The minimum optical phonon frequency, Poisson's ratio and bulk modulus shown here for 12 crystals of space group C2 that contain germanium were obtained by calculation, with PET-OMAD-S as the method and UPET as the program. Unlike the other columns, the mean atomic mass needs no calculation beyond the chemical formula.

| crystal | mean atomic mass (u) | min. optical phonon at Γ (cm⁻¹) | Poisson's ratio | bulk modulus (GPa) |
|---|---|---|---|---|
| TaSi5Ge6 | 63.1 | 60 | 0.3406 | 75.85 |
| NaLiGe2 | 43.8 | 36 | 0.3336 | 32.41 |
| Si5Ge6Pb | 65.3 | 51 | 0.2751 | 68.03 |
| Si11Ge | 31.8 | 112 | 0.2569 | 85.99 |
| SiGe4Sn | 72.9 | 28 | 0.2479 | 53.39 |
| Ge3Sn3N8 | 49.0 | 75 | 0.2410 | 79.91 |
| Ta2SiGe3 | 101.3 | 111 | 0.2323 | 164.99 |
| Si3GeSnC3 | 39.0 | 105 | 0.2298 | 146.44 |
| Hf2SiGe3 | 100.5 | 95 | 0.2237 | 122.39 |
| TiMoSi2Ge2 | 57.5 | 138 | 0.2214 | 153.17 |
| TiTaSi3Ge | 64.3 | 139 | 0.2058 | 153.16 |
| TiNbSi3Ge | 49.6 | 151 | 0.2006 | 145.78 |

No crystal in the table exceeds TaSi5Ge6 in Poisson's ratio, which reaches 0.3406 there, and none falls below TiNbSi3Ge, at 0.2006. As a rule, though not a strict one, the crystals with a higher Poisson's ratio are those with a lower minimum optical phonon frequency.

The tendency does not always hold. For TaSi5Ge6 the Poisson's ratio is 0.3406, for SiGe4Sn it is 0.2479. The minimum optical phonon frequency of TaSi5Ge6 is 60 cm⁻¹, which is higher than the 28 cm⁻¹ of SiGe4Sn. Another case runs against the tendency. Si11Ge has a higher Poisson's ratio than Hf2SiGe3, 0.2569 compared with 0.2237, but its minimum optical phonon frequency of 112 cm⁻¹ is higher than the 95 cm⁻¹ found for Hf2SiGe3. The 3 crystals that contain titanium have a mean Poisson's ratio of 0.2093, the others one of 0.2645.